## Mean nearest-neighbour distance, minimum optical phonon frequency and density of crystals of space group R3m that contain carbon

Calculated data: mean nearest-neighbour distance, minimum optical phonon frequency and density of 14 crystals of space group R3m that contain carbon. Method: PET-OMAD-S. Program: UPET.

```
crystal    mean nearest-neighbour distance (Å)  min. optical phonon at Γ (cm⁻¹)  density (g/cm³)
GeSn4C5                                   1.97                               16             6.49
TaNb2WC4                                  2.19                               77            11.49
TiNbSiC                                   2.27                              160             5.66
TiNbC                                     2.12                              232             6.33
ZrNbC                                     2.21                              178             7.12
Si9C5                                     1.91                              −95             3.02
VWPC                                      2.17                              200             9.73
HfNbC                                     2.20                              152            10.50
Si3Sn2C5                                  1.95                               75             5.07
HfSi6C7                                   1.91                              −76             4.61
Al4TeSeC2                                 2.11                               24             3.95
TiMoCN                                    2.11                              191             7.20
Si5GeC4                                   1.94                               24             3.51
MoSiC2                                    1.92                              147             5.38
```

The minimum optical phonon frequency follows the mean nearest-neighbour distance in most cases. A larger mean nearest-neighbour distance tends to mean a higher minimum optical phonon frequency. An example that breaks the trend is TiNbSiC, whose mean nearest-neighbour distance of 2.27 Å is larger than the 2.12 Å of TiNbC, but whose minimum optical phonon frequency of 160 cm⁻¹ is lower than the 232 cm⁻¹ of TiNbC. Down one group: TiNbC 232 cm⁻¹, ZrNbC 178 cm⁻¹, HfNbC 152 cm⁻¹. The minimum optical phonon frequency falls at each step. TiNbC and Al4TeSeC2 have nearly the same mean nearest-neighbour distance, 2.12 Å and 2.11 Å. Their minimum optical phonon frequency differs clearly: 232 cm⁻¹ for TiNbC, 24 cm⁻¹ for Al4TeSeC2.

Some frequencies below may be negative. These are imaginary frequencies, and they mean the structure is not stable in this form.